Calculated elastic constant C13, Poisson's ratio and longitudinal speed of sound of crystals that contain tungsten

The table below gives calculated values of the elastic constant C13, Poisson's ratio and longitudinal speed of sound for 11 crystals that contain tungsten. All calculations used PBEsol as implemented in the unnamed code.

| crystal | structure | C13 (GPa) | Poisson's ratio | longitudinal speed of sound (km/s) |
|---|---|---|---|---|
| Nb4WC2N3 | P-6m2 | 145.73 | 0.243 | 8.0 |
| V3Al2WC2 | P3m1 | 127.46 | 0.209 | 7.3 |
| HfW2C3 | P-3m1 | 251.02 | 0.266 | 6.3 |
| TiAlWC | P-3m1 | 132.32 | 0.213 | 6.3 |
| WP | WC type | 186.90 | 0.254 | 6.1 |
| Co4W | I4/m | 221.89 | 0.296 | 5.9 |
| Nb5Cr4W | P4/mmm | 147.86 | 0.367 | 5.7 |
| W4Mo3 | I4/mmm | 193.61 | 0.300 | 5.6 |
| TiWGe | I4mm | 123.13 | 0.277 | 5.5 |
| RhW | WC type | 195.54 | 0.331 | 5.4 |
| WPbS4 | I4_1/a | 32.07 | 0.371 | 3.1 |

Among the crystals listed, the highest longitudinal speed of sound is found for Nb4WC2N3, at 8.0 km/s, while WPbS4 has the lowest, at 3.1 km/s. Crystals with a higher longitudinal speed of sound tend to have a lower Poisson's ratio. Exceptions do occur. Nb5Cr4W has a higher longitudinal speed of sound than TiWGe (5.7 km/s against 5.5 km/s), yet its Poisson's ratio is higher (0.367 against 0.277). For the 4 entries that contain carbon, the mean longitudinal speed of sound is 7.0 km/s, against 5.3 km/s for the others.